The table lists the defect formation energy and density of states near the Fermi level of 14 point defects in crystals that contain antimony, calculated with PBE in VASP.

```
crystal     crystal structure                                               defect  defect formation energy (eV)  DOS within 0.4 eV of the Fermi level (states/eV per atom)
La4BiSb                  I4mm                         Bi vacancy, cell of 29 atoms                         3.745                                                      1.330
Ti4InSbC2               P-6m2                  Ti-on-Sb antisite, cell of 32 atoms                         0.791                                                      0.597
GaMo6Sb                  Pm-3                         Sb vacancy, cell of 31 atoms                         1.860                                                      0.540
YMgBiSb                P4/nmm                         Sb vacancy, cell of 31 atoms                         2.156                                                      0.508
Ta3Sb                   Pm-3n                     O interstitial, cell of 33 atoms                        -1.909                                                      0.485
La2ZnNiSb4              P-4m2                         Zn vacancy, cell of 31 atoms                         0.075                                                      0.469
GaSb                    I-4m2                         Sb vacancy, cell of 31 atoms                         0.904                                                      0.446
MgPtSb           half-Heusler                  Sb-on-Pt antisite, cell of 24 atoms                         2.417                                                      0.296
Ag3Sb                    Pmmn           Ag vacancy (site 1 of 2), cell of 31 atoms                         0.043                                                      0.260
AlInSbN                  P3m1                  Sb-on-Al antisite, cell of 36 atoms                         1.988                                                      0.259
GaInSbP                   R3m                         In vacancy, cell of 27 atoms                         0.728                                                      0.226
AlBSb2                    R3m  Sb vacancy (next to 1 Al and 3 B), cell of 27 atoms                         3.302                                                      0.218
AlGaIn2Sb4               P3m1                  Sb-on-Ga antisite, cell of 32 atoms                         1.281                                                      0.141
Ga4Sb3As                 P3m1    As-on-Ga antisite (site 4 of 4), cell of 32 atoms                         1.310                                                      0.097
```

No consistent trend links the density of states near the Fermi level to the defect formation energy across these crystals. The largest and smallest values of density of states near the Fermi level are found for the Bi vacancy in La4BiSb (1.330 states/eV per atom) and the As-on-Ga antisite in Ga4Sb3As (0.097 states/eV per atom) respectively. Averaged over the 3 crystals that contain aluminium, the density of states near the Fermi level is 0.206 states/eV per atom. For the rest of the table the mean is 0.478 states/eV per atom.

All defects are neutral. Their energies refer to atoms exchanged with the pure elements.